### Calculated lattice parameter b, volume per atom and formation energy for crystals of space group Ima2 that contain boron

Below are lattice parameter b, volume per atom and formation energy of 6 crystals of space group Ima2 that contain boron. All values come from PBEsol calculations in the unnamed code.

```
crystal  b (Å)  volume per atom (Å³)  formation energy (eV/atom)
GaBP2     7.12                  15.6                      -0.182
CoPtB     5.31                  10.4                      -0.116
CoPdB     5.25                  10.0                      -0.084
FeNiB     4.99                   8.6                      -0.302
FeCoB     4.98                   8.5                      -0.355
CoNiB     4.92                   8.4                      -0.298
```

Sorting by lattice parameter b or by volume per atom gives the same order, with no exception. GaBP2 has the largest lattice parameter b in the table, 7.12 Å. The smallest lattice parameter b, 4.92 Å, belongs to CoNiB.